Calculations with r2SCAN, run in VASP 6.6.1, provide the maximum atomic spin moments of the 13 crystals of space group C2/m in the table below. PBE+U provides the relaxed crystal structures that these calculations start from. Unlike the other columns, the mean atomic mass comes from the formula alone, not from the calculations.

\begin{tabular}{lrr}
\hline
crystal & max. spin moment of an atom (μB) & mean atomic mass (u) \\
\hline
Li3Cr2FeO6 & 4.1 & 23 \\
Na4Fe3O6 & 3.5 & 27 \\
Na4Fe2NiO6 & 2.7 & 28 \\
Ti2Mn2O7 & 3.7 & 29 \\
VMn5Co2O12 & 3.9 & 32 \\
Li2Co2TeO6 & 2.7 & 32 \\
Na2Cr2SnO6 & 2.9 & 33 \\
Li2TaFe3O8 & 4.1 & 35 \\
Li3Co4WO8 & 2.6 & 36 \\
Rb2K2Mn3O6 & 3.5 & 39 \\
Ba2Cd3Fe7O14 & 4.1 & 47 \\
MnFeW2O8 & 4.5 & 51 \\
Mn4Tl2O9 & 3.2 & 52 \\
\hline
\end{tabular}

The mean atomic mass does not follow the maximum atomic spin moment in any clear way here. The maximum atomic spin moment ranges from 2.6 μB for Li3Co4WO8 to 4.5 μB for MnFeW2O8.